### Computed density and volume per atom across a set of crystals of space group Cm that contain phosphorus

For each of 10 crystals of space group Cm that contain phosphorus, the following table gives the density and volume per atom as calculated with PET-OMat-S in UPET 0.3.1.

```
crystal	density (g/cm³)	volume per atom (Å³)
Al3GaB2P6	2.83	17.50
Ta2Nb2Sb3As4P	8.66	19.86
Al3BP4	2.43	18.44
AlB5P6	2.81	13.15
AlGa3AsP3	3.89	21.54
AlIn6As5P2	4.93	27.75
AlGa5PN5	5.12	12.89
Sc2AlBP4	2.71	19.29
Ga4As2PN	5.03	19.56
AlIn4As4P	4.89	27.72
```

Comparing the volume per atom with the density across the table reveals no systematic trend. Density is the mean atomic mass divided by the volume per atom. With the mass in u and the volume in Å³, multiplying by 1.6605 gives the density in g/cm³.

On average, crystals that contain arsenic (5 of them) show a volume per atom of 23.29 Å³, and the others one of 16.25 Å³. Across the table, the volume per atom ranges from 12.89 Å³ for AlGa5PN5 to 27.75 Å³ for AlIn6As5P2.